We calculated density and mean nearest-neighbour distance for 10 crystals that contain silicon. The runs used PET-MAD-S 1.6 in UPET. Results are in the table. The calculations do not give the mean atomic mass. The formula fixes it.

| crystal | structure | density (g/cm³) | mean nearest-neighbour distance (Å) | mean atomic mass (u) |
|---|---|---|---|---|
| CoPdSi2 | P2_1 | 7.5 | 2.3761 | 55.38 |
| SiGe7 | P3m1 | 4.9 | 2.4362 | 67.06 |
| YRu3Si2 | P6/mmm | 7.8 | 2.5441 | 74.71 |
| Pd3PtSi4 | Pm | 8.8 | 2.4361 | 78.34 |
| Si3Ge2 | R-3m | 3.6 | 2.3776 | 45.90 |
| Co3NiSi8 | Pm-3m | 5.1 | 2.2986 | 38.35 |
| NiPd2RuSi4 | Pm | 7.4 | 2.3780 | 60.62 |
| ZrTaSiGe | Pmmm | 8.9 | 2.6501 | 93.22 |
| TaReSi4 | C2/m | 9.8 | 2.6027 | 79.92 |
| Ti3MoSi2C6 | C2 | 4.2 | 1.9448 | 30.65 |

- ZrTaSiGe has the largest mean nearest-neighbour distance in the table, at 2.6501 Å. Ti3MoSi2C6 has the smallest, at 1.9448 Å.
- Sorting by mean nearest-neighbour distance roughly sorts by mean atomic mass too. A larger mean nearest-neighbour distance mostly means a higher mean atomic mass.
- An exception: SiGe7 has a larger mean nearest-neighbour distance than Pd3PtSi4 (2.4362 Å, 2.4361 Å), but a lower mean atomic mass (67.06 u, 78.34 u).